## Films that contain sulfur: electron affinity, band gap and ionisation energy

The table below lists the electron affinity, band gap and ionisation energy of 9 films that contain sulfur, all calculated with LDA in Quantum ESPRESSO. Before these calculations, the crystal structures had been relaxed with r2SCAN.

```
crystal,crystal structure,film,electron affinity (eV),band gap (eV),ionisation energy (eV)
CaSO4(001),Cmcm,14.0 Å,1.86,5.533,7.40
Zn2BeS3(11-20),P3m1,7.3 Å,3.58,2.836,6.41
ZnS(10-10),wurtzite,13.1 Å,4.11,2.065,6.18
Mg3Se2S(11-20),P3m1,6.2 Å,3.55,2.537,6.09
CdHgS2(11-20),R3m,8.3 Å,4.99,1.012,6.00
TlBS3(010),P2_1/c,5.9 Å,2.93,1.983,4.91
Ba2S3(110),I4_1md,8.3 Å,2.60,2.021,4.62
LaSO(110),Cmce,10.7 Å,2.16,1.733,3.90
K2S(111),antifluorite,17.0 Å,1.45,2.024,3.47
```

Most of the time, the crystals whose ionisation energy is higher are also the ones whose band gap is larger. CdHgS2(11-20) and K2S(111) depart from this pattern. The ionisation energy is higher for CdHgS2(11-20) (6.00 eV) than for K2S(111) (3.47 eV), yet the band gap of CdHgS2(11-20), at 1.012 eV, is smaller than the 2.024 eV found for K2S(111). The highest ionisation energy we found belongs to CaSO4(001), at 7.40 eV. The lowest belongs to K2S(111), at 3.47 eV.